### Table of density of states near the Fermi level, density, net spin moment per atom and lattice parameter a for crystals with the Heusler structure

The table below gives the density of states near the Fermi level, density, net spin moment per atom and lattice parameter a of 9 crystals with the Heusler structure. I calculated all values with r2SCAN in VASP.

```
crystal	DOS within 0.2 eV of the Fermi level (states/eV per atom)	density (g/cm³)	net moment per atom (μB)	a (Å)
MnCo2Pb	0.656	11.216	1.4	6.0826
MnInCo2	0.986	8.819	1.4	6.0057
MnCo2Ge	0.313	8.862	1.3	5.6873
MnCo2Sn	0.433	9.161	1.3	5.9568
MnAlNi2	0.660	6.912	1.2	5.7641
MnCo2Si	0.274	7.658	1.2	5.5854
AlFe2Mo	0.810	7.932	0.2	5.8134
MnPt2Sb	0.447	13.819	1.1	6.4829
MnRu2Sn	0.790	10.456	0.8	6.2034
```

Across this set, the net spin moment per atom gives no reliable indication of the density of states near the Fermi level.